The table below lists the density and mean nearest-neighbour distance of 13 crystals that contain neodymium. All values were calculated with PET-OMat-S in UPET.

| crystal | density (g/cm³) | mean nearest-neighbour distance (Å) |
|---|---|---|
| KNdMgHg (F-43m) | 5.4 | 3.4346 |
| LaNdBi2 (R-3m) | 8.1 | 3.2854 |
| NdPtSn (P-62m) | 10.9 | 2.9442 |
| NdGa (Cmcm) | 6.7 | 2.9031 |
| NdAlSi (I4_1md) | 5.1 | 2.6955 |
| NdPd2As2 (I4/mmm) | 8.6 | 2.6892 |
| LaNdCrGa6 (F-43m) | 7.0 | 2.6684 |
| NdAl4AuGe2 (R-3m) | 6.0 | 2.6451 |
| NdRh3C (Pm-3m) | 10.2 | 2.2873 |
| Nd2VZnO6 (P4/mmm) | 6.9 | 2.0731 |
| NdCoO3 (cubic perovskite) | 7.7 | 2.0516 |
| NdTaO4 (P2/c) | 8.0 | 2.0086 |
| NdH3C3O6 (R3m) | 3.4 | 1.2882 |

I looked for a link between density and mean nearest-neighbour distance but found none that was clear in these data. At the top end, the density of NdPtSn was 10.9 g/cm³. At the bottom end was NdH3C3O6, with a density of 3.4 g/cm³.